For each of 11 crystals that contain manganese, the net spin moment per atom, orbital moment of the most magnetic element and mean nearest-neighbour distance were calculated with r2SCAN, using the unnamed plane-wave code, and are entered in the table. Whether every crystal here can be made is not something these calculations show. Some are purely on paper.

```
crystal	net moment per atom (μB)	orbital moment of the most magnetic element (μB)	mean nearest-neighbour distance (Å)
MnInPd2 (Heusler)	1.106	0.0067	2.761
MnGaNiRh (Pmmm)	1.188	0.0083	2.557
MnCoRhGe (F-43m)	1.263	0.0166	2.552
Mn3Ge2Sn (P6/mmm)	1.118	0.0144	2.541
MnAlNiRh (Pmmm)	1.204	0.0085	2.539
Mn4Co3Pd (P4/mmm)	2.159	0.0069	2.504
Mn4Co3Pt (P4/mmm)	2.140	0.0112	2.503
SrMnWO6 (P312)	0.333	-0.0185	1.969
BaMnF6 (R-3m)	0.375	-0.0176	1.931
BaSrMn2F12 (R-3m)	0.375	-0.0174	1.919
SrMnSO6 (P312)	0.333	-0.0160	1.786
```

Where the orbital moment of the most magnetic element is higher, the net spin moment per atom tends to be larger as well. Mn3Ge2Sn goes against this: its orbital moment of the most magnetic element is higher than that of Mn4Co3Pd (0.0144 μB against 0.0069 μB), yet its net spin moment per atom of 1.118 μB is smaller than the 2.159 μB of Mn4Co3Pd. SrMnSO6 and BaMnF6 also go against the trend. SrMnSO6 has the higher orbital moment of the most magnetic element (-0.0160 μB against -0.0176 μB), yet its net spin moment per atom is smaller (0.333 μB against 0.375 μB). Split by whether they contain strontium: 3 crystals do, with a mean orbital moment of the most magnetic element of -0.0173 μB, and the rest average 0.0069 μB. Range of orbital moment of the most magnetic element: from -0.0185 μB for SrMnWO6 up to 0.0166 μB for MnCoRhGe.